Below are 14 crystals of four elements. We calculated their density, volume per atom and formation energy with r2SCAN, using the unnamed code. Note the difference: the mean atomic mass is not computed. It is fixed by the formula.

| crystal | density (g/cm³) | volume per atom (Å³) | mean atomic mass (u) | formation energy (eV/atom) |
|---|---|---|---|---|
| NaCa2V3O10 (P4/mmm) | 3.63 | 11.908 | 26.0 | -2.703 |
| Mg2ZrHfO6 (P4/mmm) | 5.11 | 13.465 | 41.4 | -2.754 |
| GeBiSbS4 (I-4m2) | 5.26 | 23.974 | 75.9 | -0.199 |
| BaSrCu6O8 (Immm) | 5.41 | 14.087 | 45.9 | -1.315 |
| VGeSnC (Pmm2) | 5.69 | 18.562 | 63.6 | 0.526 |
| NiCuSeS (P3m1) | 5.69 | 17.020 | 58.3 | -0.223 |
| SrCaGe2O6 (P4/mmm) | 5.73 | 10.698 | 36.9 | -2.429 |
| ZrHfMo2O8 (C222) | 6.03 | 13.537 | 49.1 | -2.773 |
| CaHgSO (P6_3mc) | 6.03 | 19.862 | 72.2 | -1.578 |
| SiGeSnPb5 (P222) | 7.35 | 35.477 | 156.9 | 0.259 |
| Ni4Ru4Si5Ge3 (Pm) | 7.85 | 13.193 | 62.3 | -0.446 |
| La2Pd4As3P (Amm2) | 8.33 | 19.117 | 95.9 | -1.025 |
| LaLuRh6B4 (P6/mmm) | 10.15 | 13.283 | 81.2 | -0.737 |
| PdIr3Si2Ge2 (Pm) | 12.20 | 15.052 | 110.6 | -0.550 |

Compare the mean atomic mass and volume per atom columns. Mostly, where the mean atomic mass is higher, the volume per atom is larger too. Not all crystals follow it. LaLuRh6B4 has a higher mean atomic mass than NiCuSeS, 81.2 u versus 58.3 u. Its volume per atom, however, is smaller: 13.283 Å³ versus 17.020 Å³. Compare PdIr3Si2Ge2 with CaHgSO as well. The mean atomic mass is 110.6 u for PdIr3Si2Ge2 and 72.2 u for CaHgSO. So PdIr3Si2Ge2 has the higher mean atomic mass. But the volume per atom of PdIr3Si2Ge2 (15.052 Å³) is smaller than that of CaHgSO (19.862 Å³). This is a further exception. SrCaGe2O6 has the smallest volume per atom of all entries. SiGeSnPb5 has the largest volume per atom.